Calculated mean nearest-neighbour distance and surface energy of films with (100) faces

Here are the calculated mean nearest-neighbour distance and surface energy of 15 films with (100) faces. Method: PBEsol, run in the unnamed plane-wave code.

\begin{tabular}{lrrrr}
\hline
crystal & crystal structure & film & mean nearest-neighbour distance (Å) & surface energy (J/m²) \\
\hline
NiRuSi2(100) & Pmn2\_1 & 6.0 Å & 2.281 & 2.3 \\
FeAs2(100) & Pnnm & 13.1 Å & 2.292 & 2.4 \\
LaRu2As2(100) & I4/mmm & 8.4 Å & 2.522 & 1.5 \\
VCoB2(100) & I-4m2 & 5.9 Å & 1.928 & 4.1 \\
AgSi4(100) & Fmmm & 4.9 Å & 2.426 & 0.4 \\
ZrTa4C5(100) & C2/m & 13.7 Å & 2.135 & 3.9 \\
PaSb2(100) & P4/nmm & 8.6 Å & 3.013 & 1.1 \\
Sr2TiO4(100) & I4/mmm & 9.7 Å & 2.082 & 1.1 \\
Ga5Sb3As2(100) & Imm2 & 6.3 Å & 2.526 & 0.6 \\
ReGe2(100) & C2/m & 12.0 Å & 2.522 & 1.8 \\
MnCoF4(100) & Cmmm & 6.7 Å & 1.998 & 0.4 \\
CuAsS(100) & Pnma & 11.3 Å & 2.236 & 0.5 \\
Sr2FeCuSO3(100) & P4/nmm & 9.6 Å & 2.136 & 0.9 \\
In3AsP2(100) & Imm2 & 6.3 Å & 2.547 & 0.7 \\
Cu3SbTe4(100) & I-42m & 12.1 Å & 2.532 & 0.5 \\
\hline
\end{tabular}

We see no clear link between the mean nearest-neighbour distance and the surface energy here.